Band gaps of crystals with the zinc-blende structure

For 6 crystals with the zinc-blende structure, I calculated band gaps with LDA+SOC in Elk, and the table collects them. The crystal structures had been relaxed with PBE before these calculations. Unlike the other columns, the mean atomic mass follows from the formula alone.

| crystal | mean atomic mass (u) | band gap (eV) |
|---|---|---|
| BN | 12 | 4.3 |
| AlN | 20 | 3.2 |
| GaN | 42 | 1.5 |
| SiGe | 50 | 0.5 |
| InN | 64 | 0.0 |
| GeSn | 96 | 0.0 |

The band gap goes down steadily along BN 4.3 eV, AlN 3.2 eV, GaN 1.5 eV, InN 0.0 eV, as one element moves down its group. In general, a higher mean atomic mass goes with a smaller band gap in this table.